# Defect formation energy and outward shift of the neighbours of magnesium vacancies: calculated values

This table contains 13 magnesium vacancies. Their defect formation energy and outward shift of the neighbours were computed in VASP with PBEsol.

```
crystal    crystal structure                                                                                defect  defect formation energy (eV)  mean outward shift of neighbours (Å)
Mg3Sb2                 P-3m1  Mg vacancy (7-fold site), −1.5% biaxial strain in the (0001) plane, cell of 44 atoms                          1.54                                  -0.2
MgZn2SeS2               P3m1                                                          Mg vacancy, cell of 23 atoms                          5.26                                  -0.1
MgZn3S4                 P3m1                                                          Mg vacancy, cell of 31 atoms                          5.48                                  -0.1
MgHgTeSe                 R3m                                                          Mg vacancy, cell of 27 atoms                          3.41                                  -0.1
Mg2AgPt               P4/mmm                                                          Mg vacancy, cell of 31 atoms                          2.12                                   0.0
Y2MgGe2               P4/mbm                                                          Mg vacancy, cell of 29 atoms                          1.99                                   0.0
Mg3ZnO4                 R-3m                                            Mg vacancy (site 2 of 2), cell of 31 atoms                          8.35                                   0.1
Mg2Ti3O8              P6_3mc                                            Mg vacancy (6-fold site), cell of 25 atoms                          9.58                                   0.1
Mg4ZnO5                 I4/m                                                          Mg vacancy, cell of 39 atoms                          7.74                                   0.1
Mg6ZnCdO8             P4/mmm                                            Mg vacancy (site 3 of 3), cell of 31 atoms                          6.50                                   0.1
MgZn3O4                 P3m1                  Mg vacancy, −2% biaxial strain in the (0001) plane, cell of 31 atoms                          8.14                                   0.2
Mg3CdO4                Pm-3m                                                          Mg vacancy, cell of 31 atoms                          5.66                                   0.2
Mg2ZnCdO4                 Pm                                            Mg vacancy (site 2 of 2), cell of 31 atoms                          8.61                                   0.2
```

The defect formation energy ranges from 1.54 eV for the Mg vacancy in Mg3Sb2 to 9.58 eV for the Mg vacancy in Mg2Ti3O8. Where the defect formation energy is higher, the outward shift of the neighbours is mostly larger too. An exception is found in the Mg vacancy in Mg3ZnO4 and the Mg vacancy in Mg3CdO4: the defect formation energy of the Mg vacancy in Mg3ZnO4 is higher (8.35 eV against 5.66 eV), yet its outward shift of the neighbours is smaller (0.1 Å against 0.2 Å). Averaged over the 7 crystals that contain oxygen, the defect formation energy is 7.80 eV, while the remaining crystals average 3.30 eV.

The defect energies are calculated for neutral defects, with atoms exchanged with the pure elements.